Computed net spin moment per atom, surface energy and work function for a set of films that contain platinum

Listed below are the net spin moment per atom, surface energy and work function of 11 films that contain platinum, as obtained from calculations at the PBE level with the unnamed code.

| crystal | crystal structure | film | net moment per atom (μB) | surface energy (J/m²) | work function (eV) |
|---|---|---|---|---|---|
| Fe2NiPt(010) | C2/m | 5.4 Å | 1.72 | 2.007 | 4.5 |
| Al3CoNiPt(110) | C2/m | 4.9 Å | 0.00 | 1.610 | 4.6 |
| Fe3Co2Pt(010) | Cmmm | 5.8 Å | 2.16 | 2.458 | 4.7 |
| Fe3CoNiPt(010) | Amm2 | 7.4 Å | 1.88 | 2.262 | 4.7 |
| MnPtTe2(10-10) | P-3m1 | 7.4 Å | 1.21 | 0.218 | 4.7 |
| CoNiPt(11-20) | P3m1 | 5.3 Å | 1.00 | 1.978 | 4.8 |
| FePt(10-10) | R-3m | 5.5 Å | 1.72 | 1.835 | 4.8 |
| FeHgPt2(110) | P4/mmm | 4.1 Å | 0.99 | 1.335 | 4.9 |
| CoCuAuPt(110) | Pmm2 | 4.4 Å | 0.60 | 1.283 | 5.1 |
| MnPt3(111) | Cu3Au type | 9.1 Å | 1.12 | 1.644 | 5.2 |
| VPt3(111) | Cu3Au type | 11.3 Å | 0.24 | 1.686 | 5.2 |

- Of all entries, Fe3Co2Pt(010) has the highest surface energy and MnPtTe2(10-10) the lowest surface energy, at 2.458 J/m² and 0.218 J/m² respectively.
- On the whole, a higher surface energy is accompanied by a larger net spin moment per atom.
- One departure from the trend concerns VPt3(111) and MnPtTe2(10-10). With 1.686 J/m² against 0.218 J/m², VPt3(111) has the higher surface energy, but its net spin moment per atom (0.24 μB) is smaller than that of MnPtTe2(10-10) (1.21 μB).
- The mean surface energy is 1.979 J/m² for the 5 entries that contain iron and 1.403 J/m² for all other entries.